The maximum gap near the Fermi level and distance to the site's neighbours of 15 bismuth-doped crystals follow. They were calculated with VASP, using PBE+D3(BJ).

\begin{tabular}{lrrrr}
\hline
crystal & crystal structure & defect & max. gap near the Fermi level (eV) & mean distance to neighbours (Å) \\
\hline
InS & R3m & Bi-doped, cell of 28 atoms & 0.30 & 2.838 \\
Ga2TeSe & R3m & Bi-doped, −1\% biaxial strain in the (0001) plane, cell of 28 atoms & 0.32 & 2.693 \\
ScAsTeSe2 & R3m & Bi-doped, cell of 35 atoms & 0.32 & 2.822 \\
PbI2 & CdI2 type & Bi-doped, −0.75\% biaxial strain in the (0001) plane, cell of 27 atoms & 1.99 & 3.175 \\
Sb2Te2S & R3m & Bi-doped, cell of 35 atoms & 0.48 & 3.129 \\
GaInTeSe & R3m & Bi-doped, cell of 28 atoms & 0.26 & 2.712 \\
MoS2 & P6\_3/mmc & Bi-doped, +1\% biaxial strain in the (0001) plane, cell of 24 atoms & 0.22 & 2.608 \\
W3MoSe4S4 & P3m1 & Bi-doped, cell of 36 atoms & 0.39 & 2.887 \\
WMoTeS3 & P3m1 & Bi-doped, cell of 24 atoms & 0.29 & 2.913 \\
Sb2SeSI2 & Pmc2\_1 & Bi-doped, cell of 24 atoms & 0.53 & 3.009 \\
W4TeSe7 & P3m1 & Bi-doped, cell of 36 atoms & 0.37 & 2.875 \\
PtSnS4 & P-3m1 & Bi-doped, +2\% biaxial strain in the (0001) plane, cell of 24 atoms & 0.50 & 2.715 \\
WMo3Te2Se6 & P3m1 & Bi-doped, cell of 36 atoms & 0.38 & 2.894 \\
Sb2S3 & Pnma & Bi-doped, cell of 40 atoms & 1.17 & 2.701 \\
CdH2O2 & P-3m1 & Bi-doped, cell of 45 atoms & 1.79 & 2.392 \\
\hline
\end{tabular}

The maximum gap near the Fermi level ranges from 0.22 eV for Bi-doped MoS2 to 1.99 eV for Bi-doped PbI2. Sorting by distance to the site's neighbours gives no clear order in the maximum gap near the Fermi level. A close distance to the site's neighbours does not imply a close maximum gap near the Fermi level. For Bi-doped GaInTeSe the values are 2.712 Å and 0.26 eV. For Bi-doped Sb2S3 they are 2.701 Å and 1.17 eV.